# Crystals of space group Ibam: volume per atom and density

The volume per atom and density given here for 11 crystals of space group Ibam are computed values. They come from r2SCAN+rVV10 calculations carried out with VASP 6.6.1. The mean atomic mass is derived from the formula of each crystal. It is not an output of the calculations.

```json
[
  {"crystal": "SnS2", "mean atomic mass (u)": 60.9, "volume per atom (Å³)": 28.9, "density (g/cm³)": 3.5},
  {"crystal": "GeS2", "mean atomic mass (u)": 45.6, "volume per atom (Å³)": 25.5, "density (g/cm³)": 3.0},
  {"crystal": "GeTe", "mean atomic mass (u)": 100.1, "volume per atom (Å³)": 35.9, "density (g/cm³)": 4.6},
  {"crystal": "SiS2", "mean atomic mass (u)": 30.7, "volume per atom (Å³)": 24.2, "density (g/cm³)": 2.1},
  {"crystal": "SiTe2", "mean atomic mass (u)": 94.4, "volume per atom (Å³)": 34.7, "density (g/cm³)": 4.5},
  {"crystal": "GeSe2", "mean atomic mass (u)": 76.9, "volume per atom (Å³)": 29.1, "density (g/cm³)": 4.4},
  {"crystal": "BeCl2", "mean atomic mass (u)": 26.6, "volume per atom (Å³)": 21.6, "density (g/cm³)": 2.0},
  {"crystal": "SiSe2", "mean atomic mass (u)": 62.0, "volume per atom (Å³)": 27.9, "density (g/cm³)": 3.7},
  {"crystal": "CdCl2", "mean atomic mass (u)": 61.1, "volume per atom (Å³)": 26.7, "density (g/cm³)": 3.8},
  {"crystal": "BeBr2", "mean atomic mass (u)": 56.3, "volume per atom (Å³)": 26.1, "density (g/cm³)": 3.6},
  {"crystal": "SnSe2", "mean atomic mass (u)": 92.2, "volume per atom (Å³)": 32.6, "density (g/cm³)": 4.7}
]
```

Of all crystals listed, SnSe2 has the highest density (4.7 g/cm³). BeCl2 has the lowest density (2.0 g/cm³). Crystals with a higher mean atomic mass tend to have a higher density. The trend is not strict.

The trend does not hold for SnS2 and BeBr2. SnS2 has a higher mean atomic mass than BeBr2 (60.9 u and 56.3 u). Its density of 3.5 g/cm³ is still lower than the 3.6 g/cm³ of BeBr2. For SiS2 2.1 g/cm³, GeS2 3.0 g/cm³, SnS2 3.5 g/cm³, the density increases monotonically. The only change along the series is one element descending its group. The mean density is 2.9 g/cm³ for the 3 crystals that contain sulfur. It is 3.9 g/cm³ for all other crystals listed.